Calculated values of net spin moment per atom and volume per atom are given for 8 crystals of two elements. All calculations were carried out in VASP 6.6.1 at the rev-vdW-DF2 level.

<table>
<tr><th>crystal</th><th>structure</th><th>net moment per atom (μB)</th><th>volume per atom (Å³)</th></tr>
<tr><td>FeSe</td><td>Cmme</td><td>0.00</td><td>18.3</td></tr>
<tr><td>TiBr3</td><td>R-3</td><td>0.25</td><td>26.8</td></tr>
<tr><td>MnNi</td><td>Amm2</td><td>0.00</td><td>11.0</td></tr>
<tr><td>NiBr3</td><td>R-3</td><td>0.25</td><td>24.5</td></tr>
<tr><td>VBr3</td><td>R-3</td><td>0.50</td><td>26.4</td></tr>
<tr><td>FeCl2</td><td>P-3m1</td><td>1.33</td><td>20.3</td></tr>
<tr><td>CrTe2</td><td>Pa-3</td><td>0.80</td><td>23.7</td></tr>
<tr><td>CrBr2</td><td>P-1</td><td>0.00</td><td>26.1</td></tr>
</table>

No clear relation between net spin moment per atom and volume per atom is apparent in this table. The smallest volume per atom was calculated for MnNi, 11.0 Å³, whereas TiBr3 reaches the largest volume per atom in the set, 26.8 Å³. The 4 crystals that contain bromine have a mean volume per atom of 25.9 Å³, against 18.3 Å³ for the rest.